Crystals of space group P3m1 that contain nitrogen: Debye temperature, formation energy and Young's modulus

We calculated the Debye temperature, formation energy and Young's modulus of 12 crystals of space group P3m1 that contain nitrogen with PET-OMAD-S+D3(BJ), using UPET 0.3.1, and the results are listed below.

```
crystal     elastic Debye temperature (K)  formation energy (eV/atom)  Young's modulus (GPa)
ZnSiN2                             670.43                     -0.6859                    244
Mg4SiSn3N8                         471.25                     -0.5953                    139
AlGaIn4N6                          422.93                     -0.3386                    158
Sc2Al3GaN6                         917.52                     -1.4852                    403
YScGaN3                            567.59                     -1.4386                    230
Sc2AlGaN4                          548.88                     -1.4175                    158
AlGaPN                             490.43                     -0.5542                    137
Mg4Si3SnN8                         668.64                     -0.8974                    199
Sc2AlInN4                          431.87                     -1.2573                    115
Al3AsPN                            438.54                     -0.4769                     99
ScInN2                             391.72                     -0.9482                    119
Ga5In3N8                           471.56                     -0.3843                    188
```

Sc2Al3GaN6 comes out on top in Debye temperature, at 917.52 K, while ScInN2 sits at the bottom with 391.72 K. On the whole, a higher Young's modulus goes with a higher Debye temperature in this table. Expect some exceptions. Compare AlGaIn4N6 with AlGaPN: AlGaIn4N6 has a higher Young's modulus (158 GPa versus 137 GPa), and still its Debye temperature of 422.93 K is lower than the 490.43 K of AlGaPN.